The band gap and in-plane Young's modulus shown here for 11 single layers were obtained by calculation, with r2SCAN as the method and VASP as the program.

```
crystal	band gap (eV)	in-plane Young's modulus (N/m)
BiTeCl	2.09	30.61
Al3GaTeSeS2	1.57	78.27
HfSe2	1.04	74.54
PbSb2Te4	0.99	78.50
GeBi2Te2Se2	0.91	75.73
Bi	0.87	26.98
NbAsSe4	0.23	45.37
NbS2	0.00	93.89
GaAgSeS	0.00	20.02
TiSe2	0.00	66.30
NbSeS	0.00	90.29
```

The mean band gap is 1.39 eV for the 4 crystals that contain tellurium and 0.31 eV for all the others. If we set the in-plane Young's modulus against the band gap, no clear pattern emerges for these crystals.